For 8 crystals of space group Im-3m we calculated the linear thermal expansion coefficient at 300 K and Debye temperature with PBEsol, using VASP. The results are collected in the table below.

```
crystal	linear thermal expansion at 300 K (×10⁻⁶/K)	elastic Debye temperature (K)
Al4Co3Ru	8.6	639.42
Ti4Be3Ru	8.0	572.77
Al3Ru4Si	8.0	547.77
Ti4Fe3Re	7.1	491.01
Zn3AlRh4	9.9	433.61
Sc4Ag3Rh	14.9	301.25
YSc3Ag4	14.3	268.50
LiSc3Pd4	14.5	266.83
```

Sorting by linear thermal expansion coefficient at 300 K and by Debye temperature gives broadly opposite orders, since crystals with a larger linear thermal expansion coefficient at 300 K tend to have a lower Debye temperature. When Al4Co3Ru and Ti4Fe3Re are compared, the tendency is reversed: Al4Co3Ru has the larger linear thermal expansion coefficient at 300 K, 8.6 ×10⁻⁶/K against 7.1 ×10⁻⁶/K, yet its Debye temperature is higher, 639.42 K against 491.01 K. The 3 crystals that contain scandium have a mean Debye temperature of 278.86 K. The others average 536.92 K. The highest Debye temperature in the table belongs to Al4Co3Ru, and the lowest Debye temperature belongs to LiSc3Pd4.